Listed are 19 crystals of space group Cm with their band gaps, as calculated with PBE0 in the unnamed code. Structural relaxation preceded the calculations and was done with PBE. The mean atomic mass is not a calculated result but follows from the chemical formula.

| crystal | mean atomic mass (u) | band gap (eV) |
|---|---|---|
| Sc2Al2InN5 | 33 | 3.6 |
| Al3In2BN6 | 34 | 3.5 |
| Zn3CdHgPbSe6 | 99 | 2.4 |
| Zn3Hg2PbSe6 | 107 | 2.4 |
| NaLaZr2O6 | 44 | 5.8 |
| YAlIn2N4 | 50 | 2.5 |
| Sc2Al3BN6 | 22 | 4.6 |
| AlIn2BN4 | 40 | 2.4 |
| MgZnO2 | 30 | 4.3 |
| Na4SiGeO6 | 24 | 5.7 |
| Zn6Al3GaO12 | 33 | 3.9 |
| Sc2Ga2InN5 | 41 | 3.5 |
| ScAlIn2N4 | 45 | 2.8 |
| Zn3Cd2PbSe6 | 92 | 2.7 |
| Y2Al3BN6 | 29 | 4.0 |
| Sc2AlGaInN5 | 37 | 3.7 |
| MnHgSe2 | 103 | 1.7 |
| Al3Ga2BN6 | 26 | 5.3 |
| AlGaIn2N4 | 48 | 2.3 |

The band gap broadly runs against the mean atomic mass: crystals whose mean atomic mass is higher mostly have a smaller band gap. Although the mean atomic mass of NaLaZr2O6 is higher than that of Sc2Al2InN5 (44 u against 33 u), its band gap is larger (5.8 eV against 3.6 eV). The tendency likewise fails for ScAlIn2N4 and AlIn2BN4, since ScAlIn2N4 combines the higher mean atomic mass, 45 u against 40 u, with a larger band gap, 2.8 eV against 2.4 eV.